## Elastic constant C13, band gap, elastic constant C11 and Debye temperature calculated for crystals of space group P3m1 that contain sulfur

For 6 crystals of space group P3m1 that contain sulfur, the elastic constant C13, band gap, elastic constant C11 and Debye temperature were calculated with LDA using the unnamed plane-wave code and are given below.

| crystal | C13 (GPa) | band gap (eV) | C11 (GPa) | elastic Debye temperature (K) |
|---|---|---|---|---|
| Mg6TeSe3S2 | 38 | 1.414 | 74 | 249 |
| Zn6TeSe3S2 | 42 | 0.301 | 115 | 289 |
| Zn5CdS6 | 52 | 1.604 | 124 | 331 |
| Hg6TeSe3S2 | 42 | 0.000 | 77 | 148 |
| Zn5CdS5O | 60 | 0.569 | 107 | 272 |
| Cd6TeSe3S2 | 42 | 0.000 | 79 | 186 |

Crystals with a higher Debye temperature mostly have a larger band gap as well. The tendency fails for Zn6TeSe3S2 and Mg6TeSe3S2. Although Zn6TeSe3S2 has the higher Debye temperature, 289 K against 249 K, its band gap of 0.301 eV is smaller than the 1.414 eV of Mg6TeSe3S2. Band gaps calculated with LDA are usually smaller than measured ones.